# Mean nearest-neighbour distance, minimum direct gap and density for a set of crystals of two elements

Calculations with CP2K at the LDA level furnish the mean nearest-neighbour distance, minimum direct gap and density of the 11 crystals of two elements collected in the following table. It should be borne in mind that the mean atomic mass follows from the formula rather than from the calculations.

| crystal | structure | mean nearest-neighbour distance (Å) | minimum direct gap (eV) | density (g/cm³) | mean atomic mass (u) |
|---|---|---|---|---|---|
| Ga2O3 | Pbcn | 1.934 | 2.6 | 6.7 | 37 |
| GeC | P3m1 | 1.950 | 3.5 | 6.1 | 42 |
| CdTe | wurtzite | 2.793 | 0.7 | 5.9 | 120 |
| CdSe | wurtzite | 2.615 | 0.4 | 5.8 | 96 |
| SiSn | C2/m | 2.447 | 0.6 | 4.8 | 73 |
| CaSe | rock salt | 2.909 | 2.8 | 4.0 | 60 |
| SiO2 | I4_1/amd | 1.747 | 7.2 | 3.9 | 20 |
| BN | wurtzite | 1.549 | 8.3 | 3.6 | 12 |
| B2O3 | P3_121 | 1.366 | 6.6 | 2.7 | 14 |
| MgS2 | Pa-3 | 2.243 | 2.4 | 2.7 | 29 |
| BP | R3m | 1.836 | 0.8 | 2.3 | 21 |

The mean atomic mass and the mean nearest-neighbour distance broadly rise together: where the one is higher, the other is usually larger as well. Compare CdSe with CaSe. With 96 u against 60 u, CdSe has a higher mean atomic mass, yet its mean nearest-neighbour distance of 2.615 Å is smaller than the 2.909 Å of CaSe. The extremes of mean nearest-neighbour distance are found in CaSe (2.909 Å) and B2O3 (1.366 Å).